# Minimum direct gap and ionisation energy of films that contain silicon: calculated values

Calculations with TPSS in VASP gave the minimum direct gap and ionisation energy of 6 films that contain silicon, which the table reports. The crystal structures were relaxed beforehand with PBEsol.

| crystal | crystal structure | film | minimum direct gap (eV) | ionisation energy (eV) |
|---|---|---|---|---|
| TiSiN2O(010) | Cc | 8.7 Å | 1.8 | 5.082 |
| Si3Ge2(110) | C2/m | 7.7 Å, H-capped | 1.8 | 4.882 |
| Si3H(0001) | – | 10 Å, H-capped, H at the surface | 1.6 | 4.687 |
| Si3Br(0001) | – | 10 Å, H-capped, Br at the surface | 1.4 | 5.179 |
| Si3F(0001) | – | 10 Å, H-capped, F at the surface | 1.2 | 6.419 |
| SiSn(0001) | P6_3/mmc | 13.8 Å, H-capped | 0.5 | 4.619 |

For Si3H(0001) and SiSn(0001), the ionisation energy nearly coincides (4.687 eV, 4.619 eV), while the minimum direct gap separates them (1.6 eV, 0.5 eV). In this set, the minimum direct gap does not follow the ionisation energy in any clear way.